Calculated formation energy and density of crystals of space group R3m

For 18 crystals of space group R3m, the formation energy and density given below were calculated with rev-vdW-DF2, using VASP 6.6.1.

| crystal | formation energy (eV/atom) | density (g/cm³) |
|---|---|---|
| AuBiHN | 0.6486 | 10.94 |
| TaSnPbC | 0.4742 | 10.02 |
| SnPbCO | 0.0373 | 7.66 |
| PbBi2Te2S2 | -0.1183 | 7.58 |
| GeBi2Te4 | -0.1738 | 7.29 |
| SnPbTe3 | -0.1956 | 7.18 |
| BiSbTe3 | -0.1754 | 7.03 |
| RuSnN2 | 0.3566 | 6.76 |
| PbSb2Te2S2 | -0.0986 | 6.50 |
| PbAs2Te2S2 | -0.0314 | 6.43 |
| InB4Sb5 | 0.3958 | 5.95 |
| Ge2SnSb2Se6 | -0.2681 | 5.70 |
| GeAs2Te2S2 | -0.0054 | 5.41 |
| TiPbS3 | -0.9831 | 5.29 |
| SiGeSn2 | 0.0818 | 4.90 |
| AlB4As5 | 0.0341 | 4.75 |
| AlGaAsN | -0.1438 | 4.61 |
| Si6Ge2SnC5 | 0.2381 | 4.09 |

The formation energy ranges from -0.9831 eV/atom for TiPbS3 to 0.6486 eV/atom for AuBiHN. The values show no systematic dependence of the formation energy on the density. The mean formation energy is -0.2474 eV/atom for the 5 crystals that contain sulfur and 0.1008 eV/atom for the rest.